The table below covers 13 crystals that contain lithium. Its columns give the Young's modulus and bulk modulus. None of these values was measured. They come from r2SCAN calculations in GPAW 26.7.0. The column for mean atomic mass needs no calculation. The formula gives it directly.

\begin{tabular}{lrrr}
\hline
crystal & Young's modulus (GPa) & bulk modulus (GPa) & mean atomic mass (u) \\
\hline
Na3LiH4 (Pm-3m) & 56.90 & 27.1 & 10.0 \\
Li2S (P6\_3/mmc) & 61.83 & 39.5 & 15.3 \\
LiMg (P4/mmm) & 43.39 & 26.2 & 15.6 \\
LiCl (rock salt) & 61.07 & 36.4 & 21.2 \\
Li2Zn (P6/mmm) & 47.16 & 31.9 & 26.4 \\
Li2AlPd (F-43m) & 85.77 & 71.6 & 36.8 \\
NaLi5Sb2 (P3m1) & 51.27 & 27.6 & 37.7 \\
SrLi2GeS4 (I-42m) & 63.99 & 44.7 & 37.8 \\
Li4IBr3 (Pm-3m) & 44.88 & 27.9 & 49.3 \\
LiGaGe (half-Heusler) & 103.02 & 57.1 & 49.8 \\
LiMgSn (half-Heusler) & 39.42 & 37.2 & 50.0 \\
LiCd (Fd-3m) & 48.55 & 40.4 & 59.7 \\
Li2InPt (F-43m) & 67.11 & 78.3 & 80.9 \\
\hline
\end{tabular}

The Young's modulus spans a range from 39.42 GPa for LiMgSn to 103.02 GPa for LiGaGe. In most cases a higher Young's modulus goes with a higher bulk modulus. Na3LiH4 and LiMgSn break the pattern. Na3LiH4 has the higher Young's modulus, at 56.90 GPa against 39.42 GPa. Its bulk modulus, 27.1 GPa, is lower than the 37.2 GPa of LiMgSn. LiCl and LiCd are another exception. LiCl has the higher Young's modulus (61.07 GPa against 48.55 GPa). Yet its bulk modulus is lower: 36.4 GPa against 40.4 GPa.